## Films with (001) faces: calculated work function and net spin moment per atom

For 14 films with (001) faces, the work function and net spin moment per atom were calculated with PBE, using SIESTA. The results are given in the following table. Before these calculations, the structures were relaxed with PBEsol.

| crystal | crystal structure | film | work function (eV) | net moment per atom (μB) |
|---|---|---|---|---|
| MgMn2GaGe2(001) | – | 13 Å, Ga at the surface | 4.6 | 0.8 |
| VO2(001) | rutile | 7.0 Å | 4.5 | 0.2 |
| CoCu3(001) | Cmcm | 5.3 Å | 4.5 | 0.4 |
| Fe2Ni3(001) | – | 9 Å, Fe at the surface | 4.4 | 1.5 |
| MnSe(001) | rock salt | 5.2 Å | 4.4 | 2.3 |
| MnCoSi(001) | Pnma | 6.8 Å | 4.0 | 1.3 |
| Co2Pd3(001) | – | 10 Å, Co at the surface | 4.0 | 1.0 |
| Ni2Pt(001) | Immm | 7.7 Å | 4.0 | 0.6 |
| Co(001) | Fd-3m | 4.3 Å | 3.9 | 1.8 |
| Fe(001) | bcc | 12.5 Å | 3.4 | 2.4 |
| Na2LiNi3O6(001) | P-1 | 12.4 Å | 3.3 | 0.2 |
| MgMnGe(001) | P4/nmm | 19.3 Å | 3.0 | 0.7 |
| Ti3O5(001) | Cmcm | 9.9 Å | 3.0 | 0.0 |
| Sr2CrO4(001) | I4/mmm | 18.8 Å | 2.2 | 0.3 |

The largest net spin moment per atom in the table was found for Fe(001) (2.4 μB), the smallest for Ti3O5(001) (0.0 μB). No clear relation between the work function and the net spin moment per atom was evident in this table. The 4 crystals that contain oxygen had a mean net spin moment per atom of 0.2 μB, against 1.3 μB for the others.